# Table of band gap and volume per atom for crystals of two elements

For this exercise we computed the band gap and volume per atom of 6 crystals of two elements with RPBE+D4, using VASP, and collected the results in the following table.

\begin{tabular}{lrr}
\hline
crystal & band gap (eV) & volume per atom (Å³) \\
\hline
BN (P6\_3/mmc) & 4.2 & 8.3 \\
BeTe (zinc blende) & 2.0 & 21.5 \\
SnO2 (rutile) & 0.9 & 12.4 \\
WS2 (P6\_3/mmc) & 0.8 & 16.7 \\
TiB2 (P6/mmm) & 0.0 & 8.1 \\
MoTe2 (P2\_1/m) & 0.0 & 23.7 \\
\hline
\end{tabular}

For this set of crystals, the volume per atom neither rises nor falls in any recognisable way with the band gap.

Band gaps calculated with RPBE+D4 are usually smaller than measured ones.